# A comparison of substitution energy and density of states near the Fermi level among point defects in crystals that contain titanium

The table below lists the substitution energy and density of states near the Fermi level of 6 point defects in crystals that contain titanium, calculated with r2SCAN+D3(BJ) in GPAW.

<table>
<tr><th>crystal</th><th>crystal structure</th><th>defect</th><th>substitution energy (eV)</th><th>DOS within 0.4 eV of the Fermi level (states/eV per atom)</th></tr>
<tr><td>TiTe2</td><td>CdI2 type</td><td>V-doped, cell of 27 atoms</td><td>1.1</td><td>0.4</td></tr>
<tr><td>HfTiSe2S2</td><td>P2/m</td><td>Sb-doped, cell of 24 atoms</td><td>3.9</td><td>0.2</td></tr>
<tr><td>TiMoTe2S2</td><td>P3m1</td><td>Sb-doped, cell of 24 atoms</td><td>1.9</td><td>0.4</td></tr>
<tr><td>TiSnSe4</td><td>P2/m</td><td>As-doped, cell of 24 atoms</td><td>1.1</td><td>0.2</td></tr>
<tr><td>TiPtS4</td><td>P-3m1</td><td>Cl-doped, cell of 24 atoms</td><td>-0.6</td><td>0.3</td></tr>
<tr><td>TiSnTe2S2</td><td>P3m1</td><td>Bi-doped, cell of 24 atoms</td><td>0.6</td><td>0.4</td></tr>
</table>

The highest substitution energy in the table, 3.9 eV, is found for Sb-doped HfTiSe2S2. At the other end, Cl-doped TiPtS4 has the lowest substitution energy, -0.6 eV. Across the table, the substitution energy does not follow the density of states near the Fermi level in any obvious way. We treat the defects as neutral, with energies for atoms exchanged with the pure elements.